A look at density, minimum direct gap and formation energy in crystals that contain oxygen

None of the values below were measured. The density, minimum direct gap and formation energy of these 18 crystals that contain oxygen were calculated with r2SCAN+rVV10 in the unnamed code. Of all the numbers in the table, only the mean atomic mass is fixed by the formula instead of calculated.

| crystal | mean atomic mass (u) | density (g/cm³) | minimum direct gap (eV) | formation energy (eV/atom) |
|---|---|---|---|---|
| BaSn2PbO6 (P4/mmm) | 68 | 8.2 | 2.751 | −2.092 |
| GeSnO2 (P4mm) | 56 | 6.0 | 2.118 | −1.262 |
| PH2C8OF3 (P-1) | 13 | 1.9 | 1.626 | −0.421 |
| BaMoO4 (I4_1/a) | 50 | 5.0 | 4.491 | −2.792 |
| PbO (Pbcm) | 112 | 9.6 | 2.711 | −1.274 |
| InAuO2 (P6_3/mmc) | 86 | 9.8 | 1.392 | −1.199 |
| BaHf2PbO6 (P4/mmm) | 80 | 9.3 | 4.048 | −3.252 |
| Sc2O3 (R-3) | 28 | 3.8 | 4.698 | −3.828 |
| Mg4Bi2O (I4/mmm) | 76 | 6.3 | 1.008 | −0.984 |
| Sr2TaBiO6 (Pmm2) | 66 | 6.7 | 2.534 | −2.657 |
| LaZnPO (P4/nmm) | 63 | 5.8 | 0.870 | −2.111 |
| Ba2HfTiO6 (Fm-3m) | 60 | 7.4 | 2.919 | −3.608 |
| Nb2O5 (I4/mmm) | 38 | 3.4 | 1.450 | −2.714 |
| CaCo2O4 (Pmmn) | 32 | 5.0 | 1.767 | −1.998 |
| MgO (rock salt) | 20 | 3.6 | 5.706 | −3.025 |
| Ba2TaInO6 (P4/mmm) | 67 | 7.7 | 2.377 | −2.985 |
| Nb2O5 (Pmmn) | 38 | 4.5 | 3.420 | −2.903 |
| SbO2 (C2/c) | 51 | 6.7 | 2.962 | −1.570 |

Looking at minimum direct gap alone, MgO leads with 5.706 eV, and LaZnPO trails with 0.870 eV. By and large, the higher the formation energy, the smaller the minimum direct gap. The tendency has exceptions, among them PbO and Nb2O5 (I4/mmm). Although the formation energy of PbO is higher, at −1.274 eV/atom against −2.714 eV/atom, its minimum direct gap is larger: 2.711 eV against 1.450 eV. The comparison of GeSnO2 with LaZnPO runs against the trend as well. Although GeSnO2 has the higher formation energy (−1.262 eV/atom versus −2.111 eV/atom), the minimum direct gap of GeSnO2, at 2.118 eV, is larger than the 0.870 eV found for LaZnPO. Take MgO and Ba2TaInO6. Their formation energies almost coincide at −3.025 eV/atom and −2.985 eV/atom, but their minimum direct gaps, 5.706 eV and 2.377 eV, are clearly apart.